## Calculated density, lattice parameter a and formation energy for a set of crystals of space group R3m that contain carbon

For each of 6 crystals of space group R3m that contain carbon, we calculated the density, lattice parameter a and formation energy with PBE+D3, using CP2K 2026.2.

```
crystal	density (g/cm³)	a (Å)	formation energy (eV/atom)
Si2GeC	3.7	3.5428	0.3662
SiSnC2	5.1	3.3387	0.6826
GeSn2C	6.5	3.2638	0.3771
Si4PbC5	5.3	3.2175	0.2616
GeSiC2	4.4	3.1695	0.3096
SiC	3.2	3.0803	-0.2644
```

The largest lattice parameter a in the table, 3.5428 Å, is found for Si2GeC. At the other end, SiC has the smallest lattice parameter a, 3.0803 Å. In this set, a larger lattice parameter a generally comes with a higher formation energy, although the relation is not strict. Si2GeC goes against the trend when set beside SiSnC2. Its lattice parameter a is larger, 3.5428 Å against 3.3387 Å, while its formation energy is lower, 0.3662 eV/atom against 0.6826 eV/atom.